The values in this table are calculated minimum direct gaps for 7 crystals that contain iron, obtained with SCAN as implemented in VASP 6.6.1. The crystal structures were relaxed beforehand with r2SCAN. The mean atomic mass is not a calculated result but follows from the formula.

\begin{tabular}{lrr}
\hline
crystal & mean atomic mass (u) & minimum direct gap (eV) \\
\hline
BaTiFe2O6 (R3) & 39.29 & 1.5 \\
FeSi (P2\_13) & 41.97 & 0.4 \\
FeSe2 (Pnnm) & 71.26 & 1.5 \\
Ga3Fe (P4\_2/mnm) & 66.25 & 0.9 \\
BiFeO3 (R3c) & 62.56 & 1.8 \\
TaFeSb (half-Heusler) & 119.52 & 1.7 \\
In3Fe (P4\_2/mnm) & 100.08 & 0.7 \\
\hline
\end{tabular}

No clear connection between the mean atomic mass and the minimum direct gap appears in these data. Of all entries, BiFeO3 has the largest minimum direct gap (1.8 eV) and FeSi the smallest (0.4 eV).